My calculations with r2SCAN in VASP gave the minimum direct gap and ionisation energy of the 16 films that contain rubidium shown in the table. Before these calculations, I had relaxed the crystal structures with PBE.

<table>
<tr><th>crystal</th><th>crystal structure</th><th>film</th><th>minimum direct gap (eV)</th><th>ionisation energy (eV)</th></tr>
<tr><td>Rb2SnF6(10-10)</td><td>P-3m1</td><td>10.7 Å</td><td>6.25</td><td>7.907</td></tr>
<tr><td>RbF(001)</td><td>rock salt</td><td>17.2 Å</td><td>5.66</td><td>6.018</td></tr>
<tr><td>CsRbClF(110)</td><td>P4mm</td><td>12.6 Å</td><td>5.35</td><td>6.106</td></tr>
<tr><td>CsRbF2(11-20)</td><td>R-3m</td><td>8.4 Å</td><td>5.12</td><td>5.506</td></tr>
<tr><td>RbNaTiF6(110)</td><td>F-43m</td><td>12.0 Å</td><td>4.83</td><td>8.811</td></tr>
<tr><td>Rb2BrCl(110)</td><td>P4/mmm</td><td>11.6 Å</td><td>4.65</td><td>5.654</td></tr>
<tr><td>CsRbI2(11-20)</td><td>–</td><td>11 Å, Rb at the surface</td><td>4.09</td><td>5.470</td></tr>
<tr><td>Cs2RbTlI4(11-20)</td><td>–</td><td>11 Å, Tl at the surface</td><td>3.97</td><td>5.588</td></tr>
<tr><td>CsRb2I3(110)</td><td>–</td><td>10 Å, Rb at the surface</td><td>3.70</td><td>5.310</td></tr>
<tr><td>RbAlO2(010)</td><td>Pna2_1</td><td>11.9 Å</td><td>3.40</td><td>4.755</td></tr>
<tr><td>Rb2TeCl6(111)</td><td>Fm-3m</td><td>12.2 Å</td><td>3.07</td><td>6.409</td></tr>
<tr><td>RbLaO2(11-20)</td><td>R-3m</td><td>7.5 Å</td><td>2.58</td><td>3.319</td></tr>
<tr><td>Rb2PdC2(11-20)</td><td>P-3m1</td><td>10.9 Å</td><td>1.43</td><td>2.278</td></tr>
<tr><td>RbCuTe(100)</td><td>P4/nmm</td><td>11.8 Å</td><td>0.98</td><td>2.907</td></tr>
<tr><td>CsRbO(11-20)</td><td>–</td><td>8 Å, Rb at the surface</td><td>0.61</td><td>1.676</td></tr>
<tr><td>Rb2O(11-20)</td><td>R-3m</td><td>10.7 Å</td><td>0.57</td><td>2.145</td></tr>
</table>

I found the highest ionisation energy for RbNaTiF6(110), at 8.811 eV, while the lowest belongs to CsRbO(11-20), at 1.676 eV. As far as I can see, the minimum direct gap tends to be larger where the ionisation energy is higher, with some exceptions. An example that breaks the pattern is Rb2TeCl6(111) compared with CsRbF2(11-20). Its ionisation energy (6.409 eV) is higher than that of CsRbF2(11-20) (5.506 eV), and still its minimum direct gap (3.07 eV) is smaller than the 5.12 eV of CsRbF2(11-20). The mean ionisation energy is 6.870 eV among the 5 crystals that contain fluorine and 4.137 eV among those that do not.